### Band gaps of crystals that contain nitrogen

This entry collects band gaps of 8 crystals that contain nitrogen. We calculated everything with revTPSS, using VASP. Before these calculations, all structures had been relaxed with PBE. For the mean atomic mass, the formula is all we need, so it isn't a result of the calculations.

```
crystal       structure  band gap (eV)  mean atomic mass (u)
WMoN2          P6_3/mmc           0.00                  77.0
SrLi4Pb3N4        I-42m           0.00                  66.1
Al2GaSb2N          Imm2           0.00                  63.5
NbMoN2            P-6m2           0.00                  54.2
Ge5SnN8             I-4           1.05                  42.4
SrLiN          P4_2/mmc           0.23                  36.2
GaAlN2             R-3m           2.31                  31.2
BN          zinc blende           4.31                  12.4
```

Band gap and mean atomic mass tend to move in opposite directions here: where the band gap is larger, the mean atomic mass is mostly lower. Compare Ge5SnN8 with SrLiN: band gap is 1.05 eV and 0.23 eV, mean atomic mass is 42.4 u and 36.2 u. So Ge5SnN8 has the larger band gap but the higher mean atomic mass.